**Crystals of space group Cmcm: formation energy, density and mean nearest-neighbour distance**

For 9 crystals of space group Cmcm, the formation energy, density and mean nearest-neighbour distance were calculated at the LDA level using SIESTA 5.4.2. The results are collected in the following table.

```
crystal   formation energy (eV/atom)  density (g/cm³)  mean nearest-neighbour distance (Å)
ZrPb2                          -0.14           11.506                                 3.07
AgBiSCl2                       -0.84            6.198                                 2.64
CuBiSCl2                       -0.83            6.163                                 2.51
Hf3AlN                         -1.23           12.058                                 2.33
BaZnSO                         -2.14            5.641                                 2.25
Sn2O3                          -1.66            6.912                                 2.14
K2SiO3                         -2.63            3.229                                 2.01
LiTi2N3                        -1.94            3.733                                 1.92
Al2SiO5                        -3.28            3.702                                 1.77
```

At one end of the formation energy range stands ZrPb2 with -0.14 eV/atom. At the other end stands Al2SiO5 with -3.28 eV/atom. As a rule, though not without exception, a crystal with a larger mean nearest-neighbour distance also has a higher formation energy. An exception: AgBiSCl2 has a larger mean nearest-neighbour distance than CuBiSCl2 (2.64 Å and 2.51 Å), but the formation energy of AgBiSCl2, -0.84 eV/atom, is lower than that of CuBiSCl2, -0.83 eV/atom. The mean formation energy is -2.43 eV/atom over the 4 crystals that contain oxygen and -1.00 eV/atom over the rest.